# Calculated maximum atomic spin moment, defect formation energy and gap between filled and empty levels for point defects in crystals that contain sulfur

The values in the following table are maximum atomic spin moment, defect formation energy and gap between filled and empty levels for 7 point defects in crystals that contain sulfur, all computed with PBE in VASP.

| crystal | crystal structure | defect | max. spin moment of an atom (μB) | defect formation energy (eV) | gap between filled and empty levels (eV) |
|---|---|---|---|---|---|
| Mg2SeS | P-4m2 | Mg vacancy, cell of 31 atoms | 0.30 | 5.50 | 0.0 |
| Ba4In2Te2S5 | P4/mbm | In vacancy, cell of 25 atoms | 0.35 | 4.27 | 0.0 |
| MgCd2Te2S | I-4m2 | Te-on-Cd antisite, cell of 30 atoms | 0.56 | 2.55 | 0.1 |
| Ni3SO6 | R3 | Ni vacancy (site 2 of 3), cell of 39 atoms | 1.44 | 0.37 | 0.2 |
| AlInHgSe2S2 | C2 | In vacancy, cell of 34 atoms | 0.27 | 3.31 | 0.5 |
| MnS | R-3m | S vacancy, cell of 27 atoms | 4.16 | 1.89 | 0.6 |
| KCrP2S7 | C2 | P-on-S antisite (site 3 of 4), cell of 33 atoms | 2.79 | 1.49 | 0.7 |

There is a tendency for the gap between filled and empty levels to go down as the defect formation energy goes up, with some exceptions. The tendency does not hold for the S vacancy in MnS and the Ni vacancy in Ni3SO6. Although the S vacancy in MnS has the higher defect formation energy, 1.89 eV compared with 0.37 eV, its gap between filled and empty levels of 0.6 eV is larger than the 0.2 eV of the Ni vacancy in Ni3SO6.

The defect energies are for neutral defects, with atoms exchanged with the pure elements.